# Worked example: volume per atom, maximum zone-centre phonon frequency without LO shift, isotopically pure lattice thermal conductivity at 300 K and formation energy of crystals of space group Imm2

We start from a table of 8 crystals of space group Imm2. For each one it gives the volume per atom, maximum zone-centre phonon frequency without LO shift, isotopically pure lattice thermal conductivity at 300 K and formation energy, as calculated with PBEsol in the unnamed plane-wave code.

| crystal | volume per atom (Å³) | max. phonon at Γ, no LO shift (cm⁻¹) | lattice thermal conductivity at 300 K, single isotopes (W/(m K)) | formation energy (eV/atom) |
|---|---|---|---|---|
| In3Sb2As | 32.4 | 208.25 | 10.16 | -0.1035 |
| ZnCd2Te3 | 31.9 | 176.02 | 5.46 | -0.3831 |
| In3Sb2P | 31.3 | 301.33 | 9.99 | -0.0920 |
| In5Sb2As3 | 30.6 | 215.64 | 8.80 | -0.1334 |
| Hg3TeSeS | 29.4 | 218.91 | 0.55 | -0.1656 |
| GaIn4As2P3 | 25.3 | 327.06 | 17.48 | -0.2184 |
| Ga2InAs3 | 24.4 | 258.55 | 17.77 | -0.2647 |
| Cu2GeS3 | 18.0 | 386.00 | 9.61 | -0.3728 |

If we order the crystals by volume per atom, the maximum zone-centre phonon frequency without LO shift mostly falls along the list. A case that runs against it is In3Sb2P, whose volume per atom of 31.3 Å³ exceeds the 29.4 Å³ of Hg3TeSeS, while its maximum zone-centre phonon frequency without LO shift of 301.33 cm⁻¹ is higher than the value for Hg3TeSeS, 218.91 cm⁻¹. The volume per atom ranges from 18.0 Å³ for Cu2GeS3 up to 32.4 Å³ for In3Sb2As.